This section reports calculated elastic constant C33, Poisson's ratio, maximum zone-centre phonon frequency without LO shift and elastic constant C13 for 19 crystals of space group P4/nmm. All values come from PBEsol calculations carried out in VASP.

\begin{tabular}{lrrrr}
\hline
crystal & C33 (GPa) & Poisson's ratio & max. phonon at Γ, no LO shift (cm⁻¹) & C13 (GPa) \\
\hline
CsMgSb & 26.0 & 0.2356 & 252.98 & 11.54 \\
BaICl & 49.6 & 0.3027 & 189.07 & 22.07 \\
CsCdSb & 26.2 & 0.2713 & 137.66 & 12.05 \\
BaHI & 36.3 & 0.2551 & 800.09 & 20.09 \\
NaSrP & 44.6 & 0.3137 & 275.17 & 15.67 \\
RbLiS & 39.1 & 0.2438 & 391.76 & 17.95 \\
NaCuS & 84.1 & 0.2761 & 268.59 & 36.23 \\
CsZnBi & 19.6 & 0.2486 & 149.09 & 9.82 \\
MgCuP & 174.2 & 0.2957 & 343.96 & 75.93 \\
ZrCuSn2 & 147.5 & 0.2957 & 206.12 & 77.25 \\
NbSiAs & 338.0 & 0.2474 & 427.64 & 86.06 \\
NaZnP & 80.2 & 0.2545 & 295.53 & 24.79 \\
ScInN2 & 317.7 & 0.2404 & 585.52 & 130.37 \\
ZrSiTe & 59.2 & 0.2009 & 329.85 & 58.30 \\
RbAgS & 41.2 & 0.2902 & 220.55 & 21.69 \\
BaMgGa & 34.5 & 0.2548 & 226.51 & 18.11 \\
YAgSb2 & 88.4 & 0.2839 & 168.80 & 55.02 \\
BaSrF4 & 113.6 & 0.3101 & 353.02 & 47.11 \\
RbKS & 36.6 & 0.3061 & 198.45 & 14.23 \\
\hline
\end{tabular}

- The elastic constant C33 ranges from 19.6 GPa for CsZnBi up to 338.0 GPa for NbSiAs.
- Crystals with a higher elastic constant C33 tend, on the whole, to have a higher elastic constant C13 as well.
- NaSrP and BaHI illustrate an exception: the elastic constant C33 of NaSrP (44.6 GPa) is higher than that of BaHI (36.3 GPa), but the elastic constant C13 of NaSrP (15.67 GPa) is lower than that of BaHI (20.09 GPa).
- NaCuS and ZrSiTe also run against the tendency, in that the higher elastic constant C33 belongs to NaCuS (84.1 GPa, against 59.2 GPa for ZrSiTe), while the elastic constant C13 of NaCuS, 36.23 GPa, is lower than the 58.30 GPa found for ZrSiTe.